Results for crystals of space group P-43m: formation energy, mean nearest-neighbour distance and density of states near the Fermi level

The table lists the formation energy, mean nearest-neighbour distance and density of states near the Fermi level of 11 crystals of space group P-43m, calculated with PBEsol in VASP.

```
crystal   formation energy (eV/atom)  mean nearest-neighbour distance (Å)  DOS within 0.2 eV of the Fermi level (states/eV per atom)
Nb2Cd3P4                      −0.008                               2.4884                                                        0.7
Cu3BiS4                       −0.236                               2.3095                                                        0.6
Co4N                           0.210                               1.7402                                                        1.1
Ga4Sb3N                        0.044                               2.2784                                                        0.4
Ga4Sb3As                      −0.149                               2.5535                                                        0.0
Ge3Sn5                         0.038                               2.6815                                                        0.1
Mg3Sb2P4                      −0.082                               2.6366                                                        0.2
Ga4Sb3P                       −0.145                               2.5027                                                        0.0
Zn4OsN4                        0.470                               2.0278                                                        0.3
Al3SbAs4                      −0.144                               2.5078                                                        0.3
Ge7Sn                          0.029                               2.4941                                                        0.0
```

Across the table, the density of states near the Fermi level largely falls as the mean nearest-neighbour distance rises. Nb2Cd3P4 and Zn4OsN4 do not follow this: Nb2Cd3P4 has the larger mean nearest-neighbour distance (2.4884 Å against 2.0278 Å), but its density of states near the Fermi level is higher (0.7 states/eV per atom against 0.3 states/eV per atom). Mg3Sb2P4 and Ga4Sb3P also depart from the trend. The mean nearest-neighbour distance of Mg3Sb2P4 is larger, 2.6366 Å compared with 2.5027 Å, but its density of states near the Fermi level of 0.2 states/eV per atom is higher than the 0.0 states/eV per atom of Ga4Sb3P. The 3 crystals that contain nitrogen have a mean density of states near the Fermi level of 0.6 states/eV per atom. For the others, the mean is 0.2 states/eV per atom. The mean nearest-neighbour distance of Nb2Cd3P4 (2.4884 Å) is close to that of Ga4Sb3P (2.5027 Å). Their densities of states near the Fermi level, 0.7 states/eV per atom and 0.0 states/eV per atom, are not.